The shear modulus, mean nearest-neighbour distance, minimum optical phonon frequency and maximum zone-centre phonon frequency without LO shift given here for 7 crystals of two elements are calculated values, obtained with EAM in LAMMPS 22 Jul 2025.

| crystal | shear modulus (GPa) | mean nearest-neighbour distance (Å) | min. optical phonon at Γ (cm⁻¹) | max. phonon at Γ, no LO shift (cm⁻¹) |
|---|---|---|---|---|
| NiPd3 (C2/c) | 51.31 | 2.664 | 83.29 | 234.5 |
| Ni3Au (Imm2) | 45.40 | 2.561 | 80.70 | 252.1 |
| W4Mo3 (C2/m) | 142.13 | 2.733 | 135.20 | 252.8 |
| NiPd (NiAs type) | 43.07 | 2.643 | 56.52 | 253.6 |
| TiMo8 (I4/mmm) | 113.25 | 2.719 | 136.30 | 279.7 |
| W5Mo3 (R32) | 127.26 | 2.625 | 108.34 | 315.9 |
| Co9Cu (Amm2) | 66.01 | 2.498 | 130.47 | 316.8 |

The shear modulus ranges from 43.07 GPa for NiPd to 142.13 GPa for W4Mo3. Crystals with a higher minimum optical phonon frequency tend to have a higher shear modulus as well. An exception is formed by TiMo8 and W4Mo3: TiMo8 has the higher minimum optical phonon frequency (136.30 cm⁻¹ against 135.20 cm⁻¹), yet its shear modulus is lower (113.25 GPa against 142.13 GPa). The mean shear modulus is 127.55 GPa among the 3 crystals that contain molybdenum and 51.45 GPa among the others.